### Crystals that contain tellurium compared by effective hole mass and effective electron mass

Here we give calculated effective hole mass and effective electron mass for 19 crystals that contain tellurium. All values come from PBE+D3(BJ) runs in Quantum ESPRESSO 7.5.

```
crystal              hole mass (mₑ)  electron mass (mₑ)
Li2TeO3 (C2/c)                2.382                 1.6
Cs2TeCl6 (Fm-3m)              2.228                 0.6
Cs2TeBr3Cl3 (Fmm2)            1.624                 0.5
Al4Te2SeS (P3m1)              0.378                 0.4
Al4TeSe2S (R3m)               0.307                 0.4
Cs2TeBr6 (Fm-3m)              1.612                 0.4
Na4SrTe2F2 (P4/mmm)           0.987                 0.4
ZnPbTe2 (P6_3mc)              0.323                 0.3
BiTeF (P6_3mc)                0.415                 0.3
NaSbTe2 (P3m1)                0.157                 0.2
Sb2Te3 (Pnma)                 1.224                 0.2
Bi2TeSe2 (R-3m)               0.143                 0.1
BiSbTeSe2 (R-3m)              0.134                 0.1
Ga4TeSe2S (R3m)               0.282                 0.1
TeSe11 (C2)                   0.200                 0.1
Ga2TeSe (P3m1)                0.176                 0.1
In8TeSe6S (R3m)               0.122                 0.1
NaLiHgTe2 (P-4m2)             0.197                 0.1
ZnCd2Te3 (I-4m2)              0.164                 0.1
```

In this set, the effective hole mass is largest for Li2TeO3 (2.382 mₑ) and smallest for In8TeSe6S (0.122 mₑ). On the whole, entries whose effective electron mass is larger also show a larger effective hole mass.

Compare Al4TeSe2S and Sb2Te3: Al4TeSe2S has the larger effective electron mass, 0.4 mₑ against 0.2 mₑ, yet its effective hole mass of 0.307 mₑ is smaller than the 1.224 mₑ found for Sb2Te3. Here too the tendency fails, for NaSbTe2 and Ga4TeSe2S. NaSbTe2 has the larger effective electron mass (0.2 mₑ against 0.1 mₑ), and still its effective hole mass is smaller (0.157 mₑ against 0.282 mₑ for Ga4TeSe2S). Mean effective hole mass: 1.821 mₑ for the 3 crystals that contain caesium, 0.474 mₑ for the others.